In this section I turn to 7 oxygen vacancies. Their maximum shift of a host atom and defect formation energy, as listed below, come from calculations with MACE-MPA-0 that I carried out in MACE.

<table>
<tr><th>crystal</th><th>crystal structure</th><th>defect</th><th>max. shift of a host atom (Å)</th><th>defect formation energy (eV)</th></tr>
<tr><td>Ba2LaTaCu2O8</td><td>P4/mmm</td><td>O vacancy (next to 2 Ta), cell of 27 atoms</td><td>0.50</td><td>4.168</td></tr>
<tr><td>In2Ge2O7</td><td>C2/m</td><td>O vacancy (site 2 of 3), cell of 32 atoms</td><td>0.41</td><td>3.294</td></tr>
<tr><td>ZnGa2O4</td><td>spinel</td><td>O vacancy, cell of 27 atoms</td><td>0.21</td><td>5.122</td></tr>
<tr><td>Cs2HgO2</td><td>I4/mmm</td><td>O vacancy, −2% biaxial strain in the (001) plane, cell of 24 atoms</td><td>0.17</td><td>2.481</td></tr>
<tr><td>CaO</td><td>I4/mmm</td><td>O vacancy, +3% biaxial strain in the (001) plane, cell of 31 atoms</td><td>0.13</td><td>6.330</td></tr>
<tr><td>ZrHf3O8</td><td>Amm2</td><td>O vacancy (site 4 of 6), cell of 23 atoms</td><td>0.13</td><td>5.956</td></tr>
<tr><td>CaLaAlO4</td><td>I4mm</td><td>O vacancy (next to 2 Al), cell of 34 atoms</td><td>0.13</td><td>6.484</td></tr>
</table>

The highest defect formation energy in the table belongs to the O vacancy in CaLaAlO4 and the lowest to the O vacancy in Cs2HgO2. On the whole, crystals with a larger maximum shift of a host atom have a lower defect formation energy, although there are exceptions. Consider the O vacancy in Ba2LaTaCu2O8 and the O vacancy in Cs2HgO2. The maximum shift of a host atom is 0.50 Å for the O vacancy in Ba2LaTaCu2O8 and 0.17 Å for the O vacancy in Cs2HgO2, so the O vacancy in Ba2LaTaCu2O8 has the larger maximum shift of a host atom. Its defect formation energy, however, is higher: 4.168 eV, as against 2.481 eV.